Listed are 12 crystals that contain cadmium with their Young's modulus and Poisson's ratio, all calculated with HSE06 as implemented in VASP.

| crystal | structure | Young's modulus (GPa) | Poisson's ratio |
|---|---|---|---|
| MgCdTe2 | P-4m2 | 38 | 0.337 |
| InCdPS | R3m | 72 | 0.315 |
| CdSe | wurtzite | 44 | 0.356 |
| Ga2CdSiAs4 | I-42m | 105 | 0.252 |
| MgCdS2 | P-4m2 | 54 | 0.350 |
| AlCdAgHgTe4 | I-4 | 43 | 0.329 |
| ScCdPS | R3m | 41 | 0.390 |
| CdS | zinc blende | 50 | 0.360 |
| CdSiP2 | I-42d | 112 | 0.279 |
| CdSiSbAs | I2_12_12_1 | 78 | 0.279 |
| Cd2SeS | P3m1 | 46 | 0.359 |
| Cd2Si2SbAs3 | C2 | 84 | 0.280 |

- A higher Young's modulus generally goes with a lower Poisson's ratio across these crystals.
- The tendency does not hold for CdS and MgCdTe2. With a higher Young's modulus (50 GPa against 38 GPa), CdS still has a higher Poisson's ratio (0.360 against 0.337).
- MgCdS2 is also an exception: its Young's modulus of 54 GPa is higher than the 43 GPa of AlCdAgHgTe4, yet its Poisson's ratio of 0.350 is higher than that of AlCdAgHgTe4 (0.329).
- Averaged over the 4 crystals that contain silicon, the Young's modulus is 95 GPa, compared with 48 GPa for the rest.